## Calculated densities of states near the Fermi level of crystals of space group I4/mmm that contain silicon

For 8 crystals of space group I4/mmm that contain silicon we list here the densities of states near the Fermi level, which were obtained from calculations with PBE, carried out in VASP. The crystal structures used here had been relaxed beforehand with PBEsol. Of the quantities in the table, only the mean atomic mass is not a calculated result, being given by the formula of each crystal.

| crystal | DOS within 0.2 eV of the Fermi level (states/eV per atom) | mean atomic mass (u) |
|---|---|---|
| YNi2Si2 | 0.612 | 52.5 |
| MoSi2 | 0.085 | 50.7 |
| Hf2Si3N5 | 0.218 | 51.1 |
| LaCu2Si2 | 0.283 | 64.4 |
| LuOs2Si2 | 0.579 | 122.3 |
| HfNi2Si2 | 0.514 | 70.4 |
| YRu2Si2 | 0.505 | 69.4 |
| WSi2 | 0.082 | 80.0 |

The mean atomic mass and the density of states near the Fermi level of these crystals do not appear to be related in any clear way. The densities of states near the Fermi level range from 0.082 states/eV per atom for WSi2 up to 0.612 states/eV per atom for YNi2Si2.